# Films that contain sodium compared by minimum direct gap, ionisation energy and electron affinity

For 7 films that contain sodium, the minimum direct gap, ionisation energy and electron affinity given here were calculated with LDA, using VASP. The crystal structures had been relaxed with r2SCAN before these calculations were performed.

```
crystal	crystal structure	film	minimum direct gap (eV)	ionisation energy (eV)	electron affinity (eV)
NaAgCl2(001)	–	11 Å, Na at the surface	3.0	5.0	3.4
Na3In2CoO6(010)	C2/m	14.1 Å	0.6	4.0	3.5
NaCdSb(010)	Pnma	4.7 Å	0.6	4.1	3.5
Na5LiC6(010)	Imm2	6.1 Å	3.4	4.9	1.5
NaBrO3(001)	P2_13	13.3 Å	4.4	7.1	2.6
Na2PdC2(11-20)	P-3m1	4.5 Å	1.3	3.5	2.2
NaSbO3(11-20)	R-3	5.3 Å	2.3	7.0	4.8
```

At the upper end of the ionisation energy values stands NaBrO3(001), with 7.1 eV. At the lower end stands Na2PdC2(11-20), with 3.5 eV. In general, a higher ionisation energy goes together with a larger minimum direct gap in this set, although the relation is not strict. NaSbO3(11-20) and Na5LiC6(010) illustrate that the relation is not strict: NaSbO3(11-20) has the higher ionisation energy of the two (7.0 eV against 4.9 eV), yet the smaller minimum direct gap (2.3 eV against 3.4 eV). NaBrO3(001) and NaSbO3(11-20) have nearly the same ionisation energy, 7.1 eV and 7.0 eV, yet differ clearly in minimum direct gap, with 4.4 eV against 2.3 eV. Averaged over the 3 crystals that contain oxygen, the ionisation energy is 6.0 eV. For the others it is 4.4 eV.